# Volume per atom, elastic constant C12 and density for a set of crystals of space group P4mm that contain germanium

Below are the volume per atom, elastic constant C12 and density for 17 crystals of space group P4mm that contain germanium, calculated with PET-OMat-S as implemented in UPET. The mean atomic mass column comes straight from the chemical formula rather than from the calculations.

| crystal | volume per atom (Å³) | mean atomic mass (u) | C12 (GPa) | density (g/cm³) |
|---|---|---|---|---|
| Na2Al2SiGe | 21.3 | 33.4 | 27.38 | 2.6 |
| KSrAl7Ge | 22.5 | 38.8 | 30.81 | 2.9 |
| CsSrAl7Ge | 23.6 | 48.2 | 22.84 | 3.4 |
| BaSrAl7Ge | 22.9 | 48.6 | 36.22 | 3.5 |
| Ti2V2SiGe | 14.9 | 49.7 | 174.88 | 5.5 |
| Zr2V2SiGe | 16.7 | 64.2 | 168.62 | 6.4 |
| ScNbGe2Te2 | 21.1 | 89.7 | 59.95 | 7.1 |
| Ba2Pd4Ge3P | 21.2 | 94.9 | 36.59 | 7.4 |
| FeCoSiGe | 11.5 | 53.9 | 99.16 | 7.8 |
| NiPdSiGe | 13.9 | 66.5 | 134.31 | 7.9 |
| ScTaGe2Te2 | 21.1 | 104.4 | 59.18 | 8.2 |
| Ni2Pd2SiGe | 13.3 | 71.8 | 160.32 | 8.9 |
| Co2NiPtSi2Ge2 | 13.1 | 71.6 | 166.04 | 9.1 |
| Hf2V2SiGe | 16.3 | 93.3 | 175.08 | 9.5 |
| Ru4GeP | 14.3 | 84.6 | 143.53 | 9.8 |
| PdPtSiGe | 15.6 | 100.6 | 133.25 | 10.7 |
| IrRuSiGe | 13.8 | 98.5 | 103.57 | 11.8 |

The elastic constant C12 spans from 22.84 GPa for CsSrAl7Ge up to 175.08 GPa for Hf2V2SiGe. There is a general tendency for the volume per atom to be smaller where the elastic constant C12 is higher, with some exceptions. This does not hold for Hf2V2SiGe and FeCoSiGe: the elastic constant C12 of Hf2V2SiGe is higher (175.08 GPa compared with 99.16 GPa), but its volume per atom is larger, 16.3 Å³ against 11.5 Å³. Zr2V2SiGe versus IrRuSiGe breaks the pattern too. Although Zr2V2SiGe is the one with the higher elastic constant C12 (168.62 GPa, where IrRuSiGe has 103.57 GPa), its volume per atom is larger, with 16.7 Å³ for Zr2V2SiGe compared with 13.8 Å³ for IrRuSiGe.